**Point defects in crystals that contain cobalt: substitution energy and change in volume per atom**

In this exercise we look at 10 point defects in crystals that contain cobalt. Their substitution energy and change in volume per atom were calculated with r2SCAN, using VASP 6.6.1, and are listed in the table.

| crystal | crystal structure | defect | substitution energy (eV) | change in volume (%) |
|---|---|---|---|---|
| TiCo2 | cubic Laves | Hf-doped, cell of 24 atoms | -0.199 | 1.3 |
| CoSi2 | fluorite | Ni-doped, cell of 24 atoms | -0.158 | 0.3 |
| Cr2CoO4 | spinel | Ga-doped, cell of 28 atoms | -0.071 | 0.5 |
| CoNiSi4 | Pmmn | Ru-doped, cell of 24 atoms | 0.546 | 2.6 |
| Al4CoPtRu2 | P4/mmm | Fe-doped, cell of 32 atoms | 0.596 | 0.1 |
| Co2NiSi6 | P-3m1 | Ge-doped, cell of 36 atoms | 0.768 | 0.6 |
| Co9S8 | Fm-3m | Cu-doped, cell of 34 atoms | 1.151 | 2.7 |
| CoNi3Si8 | I4/mmm | Sn-doped, cell of 24 atoms | 1.612 | 3.6 |
| Co2NiS4 | spinel | Sb-doped, cell of 28 atoms | 2.188 | 5.7 |
| CoSi | P2_13 | Sn-doped, cell of 32 atoms | 2.620 | 2.9 |

A higher substitution energy mostly goes with a larger change in volume per atom in this table. Fe-doped Al4CoPtRu2 goes against this tendency. Its substitution energy is higher than that of Hf-doped TiCo2 (0.596 eV against -0.199 eV), yet its change in volume per atom, 0.1 %, is smaller than the 1.3 % of Hf-doped TiCo2. A mean change in volume per atom of 3.1 % is found for the 4 crystals that contain nickel, and one of 1.3 % for the others.

Defect energies in this section assume neutral defects and atoms exchanged with the pure elements.